The density and minimum direct gap of 12 crystals that contain aluminium were calculated with PBE in GPAW 26.7.0, and the results are collected in the following table. Whether every crystal in the list can be made is not something these calculations reveal, and some of them exist only on paper.

| crystal | structure | density (g/cm³) | minimum direct gap (eV) |
|---|---|---|---|
| Sr2TaAlO6 | P4/mmm | 6.41 | 1.721 |
| LaLuAl2O6 | R32 | 7.14 | 4.920 |
| YAlO3 | P6_3/mmc | 4.54 | 3.893 |
| AlGaInAs3 | Imm2 | 4.73 | 0.297 |
| HfAl2SnO6 | P4/mmm | 7.17 | 2.233 |
| Al3BiSb2 | I-4m2 | 4.75 | 0.681 |
| Al2In3As4P | Cm | 4.61 | 0.473 |
| YAlSe3 | R3c | 4.74 | 1.497 |
| AlAgTeSe | Cc | 5.03 | 1.009 |
| YAlO3 | C2/m | 4.51 | 4.029 |
| AlB2N3 | I-4m2 | 3.38 | 3.564 |
| AlH3 | R-3c | 1.48 | 2.372 |

In this set of crystals, knowing the minimum direct gap tells us little about the density. The density is highest for HfAl2SnO6, at 7.17 g/cm³, and lowest for AlH3, at 1.48 g/cm³. Taking the 5 crystals that contain oxygen as one group, we find a mean density of 5.95 g/cm³, and for all other crystals 4.10 g/cm³.